The table gives the maximum atomic spin moment and work function of 15 films that contain manganese, all of which I computed at the LDA level using CP2K. The geometries come from an earlier relaxation with PBE, not from the method used for the properties.

| crystal | crystal structure | film | max. spin moment of an atom (μB) | work function (eV) |
|---|---|---|---|---|
| MnFeB8(110) | P2/m | 7.5 Å | 0.530 | 5.24 |
| MnP(001) | Pnma | 11.7 Å | 2.622 | 5.03 |
| MnB(001) | Pnma | 6.2 Å | 2.896 | 4.67 |
| MnSi(001) | P2_13 | 9.0 Å | 3.118 | 4.26 |
| CsMn2P2(101) | I4/mmm | 3.7 Å | 3.453 | 3.72 |
| MnAlNiSi(110) | F-43m | 4.0 Å | 3.474 | 4.63 |
| Ti2MnTe6(001) | – | 8 Å, Ti at the surface | 3.500 | 5.18 |
| MnNiP(010) | Pnma | 6.9 Å | 3.731 | 4.59 |
| Mn3Sn(0001) | P6_3/mmc | 6.5 Å | 3.772 | 4.23 |
| CaMnBi2(100) | P4/nmm | 9.1 Å | 3.777 | 3.99 |
| Mn2FeSn(100) | Ama2 | 8.6 Å | 3.832 | 4.39 |
| MnBi(11-20) | NiAs type | 8.6 Å | 4.224 | 4.39 |
| MnNi2Ge(110) | Heusler | 4.1 Å | 4.242 | 4.17 |
| MnFeNi2(100) | I-4m2 | 3.6 Å | 4.275 | 3.73 |
| MnO(001) | rock salt | 8.9 Å | 4.766 | 2.88 |

Of all entries, MnO(001) has the largest maximum atomic spin moment (4.766 μB) and MnFeB8(110) the smallest (0.530 μB). I observe a tendency for the work function to decrease as the maximum atomic spin moment increases, with some exceptions.

An exception: MnBi(11-20) has a larger maximum atomic spin moment than CsMn2P2(101) (4.224 μB against 3.453 μB), yet its work function of 4.39 eV is larger than the 3.72 eV of CsMn2P2(101). A nearly identical maximum atomic spin moment (3.453 μB for CsMn2P2(101), 3.500 μB for Ti2MnTe6(001)) does not imply a similar work function: the values are 3.72 eV and 5.18 eV.